We report the refractive index and lattice parameter a of 12 crystals with the cubic perovskite structure. The values were obtained from r2SCAN calculations in the unnamed plane-wave code. The mean atomic mass in the table is not a result of the calculations. It follows directly from the chemical formula.

```json
[
  {"crystal": "RbCaF3", "long-wavelength refractive index": 1.44, "a (Å)": 4.450, "mean atomic mass (u)": 36.5},
  {"crystal": "RbMgF3", "long-wavelength refractive index": 1.46, "a (Å)": 4.060, "mean atomic mass (u)": 33.4},
  {"crystal": "CsCaF3", "long-wavelength refractive index": 1.51, "a (Å)": 4.517, "mean atomic mass (u)": 46.0},
  {"crystal": "CaLiF3", "long-wavelength refractive index": 1.52, "a (Å)": 3.695, "mean atomic mass (u)": 20.8},
  {"crystal": "RbZnF3", "long-wavelength refractive index": 1.55, "a (Å)": 4.107, "mean atomic mass (u)": 41.6},
  {"crystal": "BaLiF3", "long-wavelength refractive index": 1.58, "a (Å)": 3.982, "mean atomic mass (u)": 40.3},
  {"crystal": "CsCdF3", "long-wavelength refractive index": 1.58, "a (Å)": 4.476, "mean atomic mass (u)": 60.5},
  {"crystal": "SrSiO3", "long-wavelength refractive index": 1.92, "a (Å)": 3.658, "mean atomic mass (u)": 32.7},
  {"crystal": "LiTaO3", "long-wavelength refractive index": 2.16, "a (Å)": 3.930, "mean atomic mass (u)": 47.2},
  {"crystal": "RbTaO3", "long-wavelength refractive index": 2.27, "a (Å)": 4.033, "mean atomic mass (u)": 62.9},
  {"crystal": "SnPbO3", "long-wavelength refractive index": 2.37, "a (Å)": 4.076, "mean atomic mass (u)": 74.8},
  {"crystal": "TaAgO3", "long-wavelength refractive index": 2.40, "a (Å)": 3.958, "mean atomic mass (u)": 67.4}
]
```

The refractive index is highest for TaAgO3 and lowest for RbCaF3. The mean atomic mass mostly increases with the refractive index, so a higher refractive index usually means a higher mean atomic mass. A departure from this pattern appears for SrSiO3 and CsCaF3. The refractive index is higher for SrSiO3 (1.92) than for CsCaF3 (1.51), yet the mean atomic mass is lower for SrSiO3 (32.7 u) than for CsCaF3 (46.0 u).